Summary of density and volume per atom for crystals that contain rhenium

For 12 crystals that contain rhenium, the density and volume per atom were calculated with PBE, using VASP 6.6.1. The results are given in the table below.

```json
[
  {"crystal": "InReSb2Te (P-4m2)", "density (g/cm³)": 7.9, "volume per atom (Å³)": 28.1},
  {"crystal": "Re3Pb (I4/mmm)", "density (g/cm³)": 19.0, "volume per atom (Å³)": 16.7},
  {"crystal": "MgRe (WC type)", "density (g/cm³)": 10.9, "volume per atom (Å³)": 16.0},
  {"crystal": "Ti5Re3 (Im-3m)", "density (g/cm³)": 10.7, "volume per atom (Å³)": 15.5},
  {"crystal": "CrRe (Fd-3m)", "density (g/cm³)": 14.7, "volume per atom (Å³)": 13.5},
  {"crystal": "BeRe2 (rutile)", "density (g/cm³)": 15.8, "volume per atom (Å³)": 13.3},
  {"crystal": "PtReB (P4/nmm)", "density (g/cm³)": 16.6, "volume per atom (Å³)": 13.0},
  {"crystal": "BeRe2 (Pnnm)", "density (g/cm³)": 16.3, "volume per atom (Å³)": 12.9},
  {"crystal": "Cr2Re (cubic Laves)", "density (g/cm³)": 12.8, "volume per atom (Å³)": 12.6},
  {"crystal": "ReF (WC type)", "density (g/cm³)": 13.6, "volume per atom (Å³)": 12.5},
  {"crystal": "ReB6 (R-3m)", "density (g/cm³)": 6.7, "volume per atom (Å³)": 8.9},
  {"crystal": "ReB3 (Pmm2)", "density (g/cm³)": 10.7, "volume per atom (Å³)": 8.5}
]
```

There is no clear connection between the density and the volume per atom of these crystals. Mean atomic mass in u divided by volume per atom in Å³, times 1.6605, gives the density in g/cm³. The largest volume per atom in the table belongs to InReSb2Te (28.1 Å³), and the smallest belongs to ReB3 (8.5 Å³).